This entry records work function, surface energy and mean nearest-neighbour distance for 16 films that contain zinc. None of the values are measured: each comes from a PBE calculation in VASP.

```
crystal	crystal structure	film	work function (eV)	surface energy (J/m²)	mean nearest-neighbour distance (Å)
ZnTeO4(100)	Pnma	14.6 Å	5.9	1.021	1.912
ZnGeN2(10-10)	R-3m	3.5 Å	5.1	1.284	1.925
MgZnO2(010)	Cmmm	3.9 Å	4.8	3.114	1.929
ZnCo(10-10)	NiAs type	6.8 Å	4.5	1.126	2.453
ZnNiSn2(10-10)	P-3m1	3.7 Å	4.3	0.686	2.561
Zn2Cu3(001)	Immm	13.3 Å	4.4	1.440	2.563
NbZn3(111)	Cu3Au type	4.5 Å	4.2	1.458	2.593
Zn3Ag(11-20)	P-6m2	4.3 Å	4.1	0.871	2.620
SrZn2Si2(010)	Imm2	4.4 Å	3.8	0.686	2.623
ZnPt(110)	P4/mmm	10.2 Å	4.7	1.533	2.666
ZnPtSn2(11-20)	P-3m1	6.6 Å	4.4	0.741	2.674
Mg2ZnPd(110)	Heusler	4.6 Å	3.7	0.847	2.708
Ti2Zn(110)	I4/mmm	10.6 Å	4.2	1.856	2.723
Mg2Zn(101)	I4/mmm	15.5 Å	3.6	0.833	2.854
Zr2Zn(101)	I4/mmm	12.6 Å	3.4	1.655	2.921
LaZn(110)	CsCl type	13.3 Å	3.1	0.774	3.176
```

Work function runs from 3.1 eV for LaZn(110) up to 5.9 eV for ZnTeO4(100). On the whole, crystals with a larger work function have a smaller mean nearest-neighbour distance. The tendency is not without exceptions. It does not hold for ZnPt(110) against ZnNiSn2(10-10): work function 4.7 eV against 4.3 eV, but mean nearest-neighbour distance 2.666 Å against 2.561 Å, so the mean nearest-neighbour distance of ZnPt(110) is larger. Another pair that goes against the trend is ZnPtSn2(11-20) and NbZn3(111). The work function of ZnPtSn2(11-20) is larger (4.4 eV vs 4.2 eV), but its mean nearest-neighbour distance of 2.674 Å is larger than the 2.593 Å of NbZn3(111).